Using FLEUR and PBEsol, we obtained the surface energy and density of states near the Fermi level of 13 films that contain tantalum, listed in the table that follows.

| crystal | crystal structure | film | surface energy (J/m²) | DOS within 0.2 eV of the Fermi level (states/eV per atom) |
|---|---|---|---|---|
| TiTaRu2(110) | P4/mmm | 4.3 Å | 2.5 | 0.8 |
| Ti2TaAl3(110) | Pmmm | 9.2 Å | 2.0 | 0.9 |
| TaNb3(110) | Fm-3m | 4.6 Å | 2.4 | 1.3 |
| Ta2AlGa(110) | Pmmm | 11.6 Å | 1.9 | 0.5 |
| TaCo2Mo(110) | Pmmm | 8.6 Å | 2.8 | 1.2 |
| TaNb(010) | Cmmm | 13.9 Å | 2.4 | 1.3 |
| TaAl(110) | P4/mmm | 9.9 Å | 2.3 | 0.6 |
| TaW(010) | Cmmm | 13.7 Å | 3.0 | 0.8 |
| TaRe2(110) | I4/mmm | 4.5 Å | 2.9 | 0.8 |
| TaNbRu2(100) | P2/m | 13.5 Å | 2.5 | 0.6 |
| Ta2V(001) | Fmmm | 19.9 Å | 2.5 | 1.4 |
| TaMo(110) | CsCl type | 18.1 Å | 3.0 | 0.8 |
| TaAlCo2(110) | P4/mmm | 9.8 Å | 2.6 | 0.9 |

Splitting the table, we find a mean surface energy of 2.2 J/m² for the 4 crystals that contain aluminium and of 2.7 J/m² for all others. The density of states near the Fermi level and the surface energy vary largely independently of each other across the table.